Here we compare 11 lead-doped crystals by their substitution energy, distance to the site's neighbours and change in volume per atom. All values come from calculations with r2SCAN in VASP.

```
crystal    crystal structure                      defect  substitution energy (eV)  mean distance to neighbours (Å)  change in volume (%)
TiH2                fluorite  Pb-doped, cell of 24 atoms                      4.93                           2.4545                   9.2
Zr2TaNbN4               Pmm2  Pb-doped, cell of 32 atoms                      6.48                           2.4400                   3.1
Al                    I4/mmm  Pb-doped, cell of 36 atoms                      1.84                           2.9655                   3.0
Hf2SiAs3               P-4m2  Pb-doped, cell of 24 atoms                      2.28                           2.8009                   2.6
CaAl2            cubic Laves  Pb-doped, cell of 24 atoms                      0.22                           2.9808                   2.4
YScInN3                 P3m1  Pb-doped, cell of 24 atoms                      2.64                           2.4449                   2.3
CsAl3                  I-4m2  Pb-doped, cell of 24 atoms                     -0.03                           2.8085                   1.9
Al3Pt2                 P-3m1  Pb-doped, cell of 45 atoms                      2.64                           2.9340                   1.6
ScAl2InN4                I-4  Pb-doped, cell of 32 atoms                      2.57                           2.3070                   1.6
YGa2InN4                 I-4  Pb-doped, cell of 32 atoms                      5.12                           2.3001                   0.6
BaF2                fluorite  Pb-doped, cell of 24 atoms                      4.95                           2.6055                  -1.6
```

Of all entries, Pb-doped CaAl2 has the largest distance to the site's neighbours, at 2.9808 Å, and Pb-doped YGa2InN4 the smallest distance to the site's neighbours, at 2.3001 Å. In most cases, a crystal with a larger distance to the site's neighbours shows a lower substitution energy.

Pb-doped BaF2 runs against this tendency: its distance to the site's neighbours is larger than that of Pb-doped ScAl2InN4 (2.6055 Å against 2.3070 Å), yet its substitution energy is higher (4.95 eV against 2.57 eV). The comparison of Pb-doped Al with Pb-doped CsAl3 shows the same kind of departure. With 2.9655 Å against 2.8085 Å, Pb-doped Al has the larger distance to the site's neighbours, but its substitution energy of 1.84 eV is higher than that of Pb-doped CsAl3, which is -0.03 eV. Although the distance to the site's neighbours of Pb-doped Zr2TaNbN4 (2.4400 Å) almost equals that of Pb-doped YScInN3 (2.4449 Å), their substitution energies differ clearly: 6.48 eV against 2.64 eV. The mean distance to the site's neighbours is 2.3730 Å among the 4 crystals that contain nitrogen, compared with 2.7928 Å among the others.

All defects here carry no charge, and their energies assume that atoms are exchanged with the pure elements.